### Computed shear modulus, longitudinal speed of sound, elastic constant C44 and elastic constant C11 of elemental crystals

For 8 elemental crystals, the shear modulus, longitudinal speed of sound, elastic constant C44 and elastic constant C11 given here were obtained from calculations with PBE+D3(BJ), performed in GPAW.

\begin{tabular}{lrrrr}
\hline
crystal & shear modulus (GPa) & longitudinal speed of sound (km/s) & C44 (GPa) & C11 (GPa) \\
\hline
Te (Pm-3m) & 10 & 3.24 & 1.96 & 112 \\
S (P3\_121) & 10 & 3.65 & 13.27 & 15 \\
Au (fcc) & 26 & 3.23 & 37.99 & 180 \\
Al (fcc) & 40 & 7.05 & 44.64 & 132 \\
Sb (R-3m) & 31 & 3.54 & 46.32 & 103 \\
Te (P3\_121) & 25 & 3.25 & 48.78 & 56 \\
Ag (fcc) & 35 & 3.86 & 53.04 & 136 \\
Cu (fcc) & 61 & 5.16 & 96.40 & 205 \\
\hline
\end{tabular}

The table shows a tendency for the shear modulus to increase along with the longitudinal speed of sound, such that crystals with a higher longitudinal speed of sound mostly have a higher shear modulus. A counterexample is provided by S and Au. With a longitudinal speed of sound of 3.65 km/s, S exceeds the 3.23 km/s of Au in this respect, yet its shear modulus is lower: 10 GPa, as opposed to 26 GPa for Au. The values of the longitudinal speed of sound span the interval between 3.23 km/s, found for Au, and 7.05 km/s, found for Al.